Table of outward shift of the neighbours, maximum gap near the Fermi level and maximum shift of a host atom for point defects in crystals that contain aluminium

Below are 7 point defects in crystals that contain aluminium with their outward shift of the neighbours, maximum gap near the Fermi level and maximum shift of a host atom. I computed every value in VASP at the r2SCAN+D3(BJ) level.

| crystal | crystal structure | defect | mean outward shift of neighbours (Å) | max. gap near the Fermi level (eV) | max. shift of a host atom (Å) |
|---|---|---|---|---|---|
| ScAlCl6 | R3 | Al-on-Sc antisite, cell of 32 atoms | −0.152 | 4.234 | 0.17 |
| AlSe | C2/m | Al vacancy, cell of 35 atoms | −0.425 | 1.493 | 1.01 |
| Al4Se3S | P3m1 | Se-on-S antisite, cell of 32 atoms | 0.048 | 1.462 | 0.05 |
| AlPSe4 | I222 | Al vacancy, cell of 35 atoms | −0.616 | 1.394 | 2.04 |
| Al2Te3 | R3 | Te vacancy (site 1 of 4), cell of 29 atoms | −0.352 | 0.958 | 0.70 |
| Al2CdSnO6 | P-3m1 | O vacancy (next to 1 Al), cell of 29 atoms | 0.635 | 0.749 | 0.69 |
| Al2PN | R3m | P vacancy, cell of 51 atoms | −0.218 | 0.454 | 0.36 |

The maximum shift of a host atom and the outward shift of the neighbours tend to run against each other: where the maximum shift of a host atom is larger, the outward shift of the neighbours is mostly smaller. The O vacancy in Al2CdSnO6 has a larger maximum shift of a host atom than the Al-on-Sc antisite in ScAlCl6 (0.69 Å against 0.17 Å), yet its outward shift of the neighbours is larger (0.635 Å against −0.152 Å). The maximum shift of a host atom hardly differs between the Te vacancy in Al2Te3 and the O vacancy in Al2CdSnO6, at 0.70 Å and 0.69 Å, yet the outward shift of the neighbours is −0.352 Å for the Te vacancy in Al2Te3 and 0.635 Å for the O vacancy in Al2CdSnO6.